Calculated mean nearest-neighbour distance, minimum direct gap, ionisation energy and surface energy for films that contain caesium

Below are 10 films that contain caesium with their mean nearest-neighbour distance, minimum direct gap, ionisation energy and surface energy, each calculated with PBEsol using GPAW.

| crystal | crystal structure | film | mean nearest-neighbour distance (Å) | minimum direct gap (eV) | ionisation energy (eV) | surface energy (J/m²) |
|---|---|---|---|---|---|---|
| Cs2HfCl6(111) | Fm-3m | 17.8 Å | 2.70 | 4.2 | 6.8 | 0.1 |
| CsI3(010) | Pnma | 13.6 Å | 3.13 | 1.9 | 5.7 | 0.1 |
| Cs2TiCl6(111) | Fm-3m | 5.9 Å | 2.60 | 2.4 | 6.7 | 0.1 |
| CsCdBr3(10-10) | P6_3/mmc | 6.6 Å | 2.92 | 3.2 | 5.7 | 0.1 |
| CsTlP2S6(100) | Imm2 | 7.1 Å | 2.28 | 1.8 | 5.6 | 0.1 |
| CsRbCl2(110) | P4/mmm | 6.7 Å | 3.28 | 4.6 | 5.8 | 0.1 |
| Cs5Br4Cl(100) | I4/m | 5.6 Å | 3.42 | 4.2 | 5.5 | 0.1 |
| CsAuBr3(100) | I4/mmm | 11.5 Å | 2.73 | 0.8 | 6.1 | 0.1 |
| CsAgCl2(001) | Cmcm | 8.3 Å | 2.74 | 2.7 | 5.4 | 0.2 |
| Cs2O(11-20) | R-3m | 8.2 Å | 2.63 | 0.9 | 2.1 | 0.2 |

Where the surface energy is higher, the ionisation energy is mostly lower.